Using VASP at the PBEsol level, the density and volume per atom were obtained for 17 crystals of space group Cm. They are listed below.

| crystal | density (g/cm³) | volume per atom (Å³) |
|---|---|---|
| Ge3Sn5 | 5.6 | 30.1 |
| In6As5P | 5.5 | 27.8 |
| Ga4Sb3As | 5.5 | 27.0 |
| PbSnS2 | 6.6 | 24.7 |
| ZnCd9Hg2S12 | 5.3 | 24.4 |
| ZnGaAuSe3 | 6.7 | 23.6 |
| Si7Sn | 3.0 | 21.6 |
| Si14GeSn | 2.9 | 20.9 |
| Zn4Be2Se3S3 | 4.5 | 18.9 |
| Ti5SeS3 | 4.7 | 16.3 |
| Al6Pt6W | 12.2 | 15.9 |
| WMoAs2P2 | 8.7 | 15.6 |
| In3Cu5O4 | 6.5 | 15.5 |
| Si2GeC | 3.9 | 15.0 |
| HfNb3O8 | 6.1 | 13.3 |
| Nb2O5 | 5.0 | 12.7 |
| YAl4GaN6 | 4.1 | 11.7 |

Across this table, the density gives no clear guide to the volume per atom. The density follows from the mean atomic mass over the volume per atom. Taking the mass in u and the volume in Å³, the result times 1.6605 is the density in g/cm³. PbSnS2 and In3Cu5O4 have nearly the same density (6.6 g/cm³ and 6.5 g/cm³) but clearly different volumes per atom (24.7 Å³ and 15.5 Å³). The extremes of density are Al6Pt6W with 12.2 g/cm³ and Si14GeSn with 2.9 g/cm³.